Table of density of states near the Fermi level, surface energy and work function for films with (010) faces

The following table gives density of states near the Fermi level, surface energy and work function for 10 films with (010) faces, as calculated by the unnamed code at the PBEsol level.

| crystal | crystal structure | film | DOS within 0.2 eV of the Fermi level (states/eV per atom) | surface energy (J/m²) | work function (eV) |
|---|---|---|---|---|---|
| Y2Al3SiSn(010) | Cm | 4.1 Å | 0.6 | 1.250 | 4.195 |
| Sc6As2S(010) | C2/m | 7.4 Å | 1.2 | 1.491 | 3.333 |
| NiCu2(010) | Immm | 7.0 Å | 0.9 | 2.158 | 4.867 |
| Pd3P(010) | Pnma | 7.4 Å | 0.4 | 1.492 | 4.808 |
| Nb4CN(010) | P2_1/m | 4.7 Å | 0.9 | 3.053 | 3.535 |
| Al3CoRhRu(010) | Amm2 | 4.1 Å | 1.1 | 2.555 | 4.851 |
| TiIr2WO8(010) | Immm | 9.7 Å | 0.7 | 1.562 | 5.506 |
| MgSi(010) | P-1 | 17.3 Å | 0.3 | 0.803 | 3.180 |
| WMo(010) | Pmm2 | 20.0 Å | 0.6 | 3.334 | 4.775 |
| GdY5(010) | Amm2 | 3.6 Å | 2.9 | 1.163 | 2.829 |

Density of states near the Fermi level ranges from 0.3 states/eV per atom for MgSi(010) to 2.9 states/eV per atom for GdY5(010). Across the listed crystals, density of states near the Fermi level and work function vary without a clear connection.